### The electron affinity, minimum direct gap and ionisation energy of films that contain sulfur

Using GPAW 26.7.0 with HSE06@PBE, the electron affinity, minimum direct gap and ionisation energy were calculated for 8 films that contain sulfur, and the table below gives the values. All calculations start from structures relaxed earlier with PBEsol.

```
crystal,crystal structure,film,electron affinity (eV),minimum direct gap (eV),ionisation energy (eV)
Zn3Se2S(100),Cmc2_1,17.6 Å,3.497,3.015,6.512
AgGaS2(110),I-42d,10.0 Å,3.969,2.827,6.770
LiYS2(11-20),R-3m,3.9 Å,2.155,4.278,6.341
Zn5Se3S2(110),–,"10 Å, S at the surface",3.603,2.830,6.433
Zn2CdHgS4(010),Cm,5.9 Å,3.708,3.022,6.730
AlGaS3(100),C2/m,15.1 Å,4.992,2.043,6.990
CdS(11-20),wurtzite,4.1 Å,3.522,3.290,6.812
ZnS(110),zinc blende,15.1 Å,3.316,3.547,6.863
```

The electron affinity spans from 2.155 eV for LiYS2(11-20) up to 4.992 eV for AlGaS3(100). In most cases, a crystal with a larger electron affinity has a smaller minimum direct gap. For Zn2CdHgS4(010) and Zn3Se2S(100) the tendency does not hold. With 3.708 eV, the electron affinity of Zn2CdHgS4(010) is larger than the 3.497 eV of Zn3Se2S(100), yet its minimum direct gap, 3.022 eV, is larger than 3.015 eV.